Below are mean nearest-neighbour distance, density of states near the Fermi level and work function of 10 films with (111) faces, all computed with PBEsol in VASP.

| crystal | crystal structure | film | mean nearest-neighbour distance (Å) | DOS within 0.2 eV of the Fermi level (states/eV per atom) | work function (eV) |
|---|---|---|---|---|---|
| Ag(111) | fcc | 18.7 Å | 2.8503 | 0.28 | 4.5 |
| Al3Ag(111) | Cu3Au type | 7.0 Å | 2.8453 | 0.38 | 4.2 |
| NiAs2(111) | fluorite | 16.7 Å | 2.4849 | 0.41 | 4.9 |
| Co(111) | fcc | 22.0 Å | 2.4256 | 1.08 | 5.2 |
| MnPt3(111) | Cu3Au type | 4.5 Å | 2.6930 | 1.13 | 5.3 |
| Ta6Au(111) | – | 13 Å, Au at the surface | 2.7501 | 1.19 | 4.7 |
| Ta(111) | bcc | 13.3 Å | 2.7369 | 1.29 | 3.9 |
| TaCo3(111) | Cu3Au type | 10.4 Å | 2.4887 | 1.40 | 5.0 |
| Ti2Ni(111) | antifluorite | 10.0 Å | 2.4791 | 1.75 | 3.0 |
| Pd(111) | fcc | 9.0 Å | 2.7337 | 2.21 | 5.4 |

The work function is largest for Pd(111), at 5.4 eV, and smallest for Ti2Ni(111), at 3.0 eV. In this table, mean nearest-neighbour distance and work function show no clear relation. The mean nearest-neighbour distance of NiAs2(111) (2.4849 Å) is close to that of Ti2Ni(111) (2.4791 Å). Their work functions, 4.9 eV and 3.0 eV, are not.